### Point defects in crystals that contain carbon: maximum shift of a host atom, outward shift of the neighbours and defect formation energy

I ran 8 point defects in crystals that contain carbon through UPET at the PET-OMat-S+D3(BJ) level. The table gives their maximum shift of a host atom, outward shift of the neighbours and defect formation energy.

```
crystal	crystal structure	defect	max. shift of a host atom (Å)	mean outward shift of neighbours (Å)	defect formation energy (eV)
SiSnC2	P3m1	C vacancy (site 1 of 6), cell of 35 atoms	0.14	-0.06	0.6
SiC	P6_3mc	C-on-Si antisite (site 1 of 3), cell of 48 atoms	0.22	-0.19	3.1
Si3SnC4	P3m1	Si vacancy (site 2 of 3), −1.5% biaxial strain in the (0001) plane, cell of 31 atoms	0.23	0.12	7.3
Si7SnC8	Pm	C vacancy (site 6 of 8), cell of 31 atoms	0.08	0.02	3.6
GeSiC2	P-4m2	Ge-on-Si antisite, cell of 32 atoms	0.07	0.07	1.3
Si2SnC3	Cm	Sn vacancy (site 2 of 2), cell of 23 atoms	0.19	0.02	5.1
Al2CS	R3m	Al vacancy (3-fold site), −2% biaxial strain in the (0001) plane, cell of 27 atoms	0.19	0.19	6.1
Si4SnC5	P3m1	Si vacancy (site 3 of 4), cell of 29 atoms	0.35	0.30	7.2
```

The Si vacancy in Si4SnC5 has the largest maximum shift of a host atom, at 0.35 Å. The Ge-on-Si antisite in GeSiC2 has the smallest, at 0.07 Å. Maximum shift of a host atom and defect formation energy tend to go together. Where the maximum shift of a host atom is larger, the defect formation energy is usually higher too. It doesn't hold for every pair. The C-on-Si antisite in SiC has a maximum shift of a host atom of 0.22 Å and the Sn vacancy in Si2SnC3 one of 0.19 Å. Still, the defect formation energy of the C-on-Si antisite in SiC (3.1 eV) is lower than that of the Sn vacancy in Si2SnC3 (5.1 eV). The energies are for neutral defects, with atoms exchanged with the pure elements.